## A table of net spin moment per atom and degree of spin polarisation near the Fermi level for crystals that contain chromium

This table lists the net spin moment per atom and degree of spin polarisation near the Fermi level of 12 crystals that contain chromium. The values were calculated with LAK in VASP 6.6.1. The crystal structures had been relaxed with PBEsol before these calculations. The mean atomic mass column was not calculated. It comes from the formula of each crystal.

| crystal | structure | net moment per atom (μB) | mean atomic mass (u) | degree of spin polarisation (%) |
|---|---|---|---|---|
| CrPb2 | P6_422 | 1.4 | 155.47 | 6.4 |
| HfCr | WC type | 1.2 | 115.24 | 26.5 |
| NbCr2AlTe6 | R3 | 0.4 | 98.95 | 75.9 |
| CrFeTe2 | P-3m1 | 1.3 | 90.76 | 51.1 |
| Cr2InCuSe6 | R3 | 0.4 | 75.62 | 60.0 |
| NbCr2AlSe6 | R3 | 0.4 | 69.77 | 99.6 |
| CrWCN | I-4m2 | 0.6 | 65.46 | 13.0 |
| Cr4AlPbC2 | P-6m2 | 0.7 | 58.27 | 26.4 |
| NbCrN2 | R-3m | 0.5 | 43.23 | 32.3 |
| NbCr2AlS6 | R3 | 0.4 | 41.62 | 100.0 |
| MnCr3Si4 | R3 | 0.8 | 40.41 | 8.4 |
| NbCr2N3 | Immm | 0.7 | 39.82 | 11.4 |

Most crystals with a higher degree of spin polarisation near the Fermi level show a smaller net spin moment per atom. This does not have to hold for every pair. Comparing CrFeTe2 and CrWCN shows an exception. The degree of spin polarisation near the Fermi level is higher for CrFeTe2 (51.1 %) than for CrWCN (13.0 %). The net spin moment per atom, however, is larger for CrFeTe2 (1.3 μB) than for CrWCN (0.6 μB). The tendency also fails for HfCr and NbCr2N3. HfCr has a degree of spin polarisation near the Fermi level of 26.5 %, while NbCr2N3 has 11.4 %. So HfCr has the higher degree of spin polarisation near the Fermi level. Its net spin moment per atom is larger, though, with 1.2 μB against 0.7 μB for NbCr2N3. The series NbCr2AlS6 100.0 %, NbCr2AlSe6 99.6 %, NbCr2AlTe6 75.9 % follows one group of the periodic table downward. The degree of spin polarisation near the Fermi level becomes smaller at every step. A mean degree of spin polarisation near the Fermi level of 75.5 % is found for the 4 crystals that contain aluminium. The remaining crystals give a mean of 26.1 %. Compare HfCr and Cr4AlPbC2. Their degree of spin polarisation near the Fermi level is almost the same, 26.5 % and 26.4 %. Their net spin moment per atom is not, with 1.2 μB for HfCr and 0.7 μB for Cr4AlPbC2.

The calculations say nothing about whether a crystal can be made. Some of the crystals in this list are only on paper.